Using PBEsol+D3(BJ) in GPAW, we calculated the density, lattice parameter c and volume per atom of 6 crystals of space group Pmn2_1, and the results are listed below.

```
crystal  density (g/cm³)  c (Å)  volume per atom (Å³)
In2AsP              5.39   5.90                  25.8
Ga2SbAs             5.60   5.81                  24.9
Ga2AsP              4.80   5.53                  21.2
Al2AsP              3.14   5.52                  21.2
SnGeSiC             5.40   5.23                  17.8
AlHO2               3.58   4.69                   6.9
```

The table spans volume per atom values from 6.9 Å³ for AlHO2 up to 25.8 Å³ for In2AsP. On the whole, lattice parameter c and volume per atom go together here: where the lattice parameter c is larger, the volume per atom is usually larger too. Of the crystals listed, 3 contain phosphorus. Their mean volume per atom is 22.7 Å³, while the others have a mean of 16.5 Å³.